Crystals that contain iron: volume per atom and formation energy

Below are 14 crystals that contain iron. The columns give their volume per atom and formation energy. These values come from PBE+U calculations in VASP. The mean atomic mass is not a calculated result. It follows from the formula.

```
crystal             mean atomic mass (u)  volume per atom (Å³)  formation energy (eV/atom)
Rb6FeGe2O8 (P-1)                   49.52                  21.4                       -1.95
RbFeMo2O8 (P-3m1)                  38.43                  18.6                       -2.08
Eu2Fe12As4P3 (P-6)                 65.08                  13.6                       -0.37
Fe4Hg3O6F6 (I-42m)                 54.48                  19.6                       -1.28
LiFeCO4 (Pnma)                     19.83                   9.9                       -1.92
Ca7FePt2O12 (R32)                  41.75                  12.9                       -2.57
Ti2FeNiO6 (R3)                     30.63                  10.6                       -2.67
K2MnFeF6 (P2_1/m)                  30.30                  15.0                       -2.92
Gd2Fe5Si8 (P-3m1)                  54.56                  14.3                       -0.55
KZr2FeF11 (C2/m)                   32.42                  16.1                       -3.70
BaFeRhO4 (Pmmn)                    51.44                  14.5                       -1.95
Mn3TlFe4O12 (C2/m)                 39.23                  10.8                       -1.67
La2FeIrO6 (P2_1/c)                 62.19                  12.7                       -2.65
CsMnFeO4 (Cm)                      43.96                  19.9                       -1.70
```

There is no clear trend of the volume per atom with the mean atomic mass in this table. The mean atomic mass hardly differs between Fe4Hg3O6F6 and Gd2Fe5Si8. It is 54.48 u and 54.56 u. The volume per atom is clearly different, at 19.6 Å³ and 14.3 Å³. The volume per atom ranges from 9.9 Å³ to 21.4 Å³. The low end is LiFeCO4. The high end is Rb6FeGe2O8.